# Exercise: band gaps for a set of crystals that contain oxygen

We calculated the band gaps for 7 crystals that contain oxygen with DD-RSH-CAM in VASP. The results are given in the table. All crystal structures had been relaxed beforehand with r2SCAN. Unlike the other columns, the mean atomic mass was not calculated but taken from the chemical formula.

| crystal | structure | band gap (eV) | mean atomic mass (u) |
|---|---|---|---|
| ScAlO3 | R3c | 8.35 | 24.0 |
| TiO2 | Pbcn | 4.84 | 26.6 |
| LiNbO3 | R3c | 6.09 | 29.6 |
| CaMoO4 | I4_1/a | 6.47 | 33.3 |
| AlInO3 | R3c | 5.33 | 38.0 |
| Ba2SrCaO8 | Immm | 6.43 | 44.2 |
| BaMoO4 | I4_1/a | 7.43 | 49.5 |

We found no clear connection between mean atomic mass and band gap among these crystals. Reading down the column, we found the largest band gap for ScAlO3 (8.35 eV) and the smallest band gap for TiO2 (4.84 eV).